## Calculated band gaps of crystals that contain oxygen

This table lists the band gaps of 9 crystals that contain oxygen, calculated with LAK in VASP 6.6.1. All geometries were relaxed with r2SCAN first, and the values here were calculated on those. No calculation is needed for the mean atomic mass, since the formula fixes it.

```
crystal     structure  mean atomic mass (u)  band gap (eV)
ZnGa2GeO6      P4/mmm                    37            0.0
Sr2HfNbO6      P4/mmm                    54            0.0
Ti3NbO8        P6_3mc                    30            0.0
K2TaNbO6          R3m                    45            2.7
Nb2O5            C2/m                    38            2.8
SiSn3O8         P-4m2                    43            3.0
Li3VO4           Pnma                    17            4.4
MgHf4ZnO10       Amm2                    60            5.0
NaHSO4         P2_1/c                    17            6.3
```

The band gap doesn't follow the mean atomic mass in any obvious pattern across this table. For the 4 crystals that contain niobium, the mean band gap comes to 1.4 eV. The remaining crystals average 3.7 eV. These calculations don't settle whether all of the crystals can be made, and some have so far appeared only on paper.